### Calculated mean nearest-neighbour distance and band gap for sheets that contain zinc

With LDA in GPAW, we calculate the mean nearest-neighbour distance and band gap of 11 sheets that contain zinc and list them below.

```
crystal   mean nearest-neighbour distance (Å)  band gap (eV)
ZnCd3Cl8                               2.5114           4.01
ZnCd3F8                                2.1172           3.67
ZnBr2                                  2.5649           3.39
ZnCd3Br8                               2.6610           3.30
ZnCd3I8                                2.8709           2.17
ZnI2                                   2.7824           1.87
ZnIn2Te4                               2.7050           0.00
ZnIn2S4                                2.3913           0.00
ZnAl2S4                                2.2503           0.00
Sc2ZnS4                                2.3643           0.00
Zn2AsBr                                2.3954           0.00
```

Here the mean nearest-neighbour distance gives no clear guide to the band gap. If we take the 4 crystals that contain cadmium, their band gap averages 3.29 eV. The rest average 0.75 eV.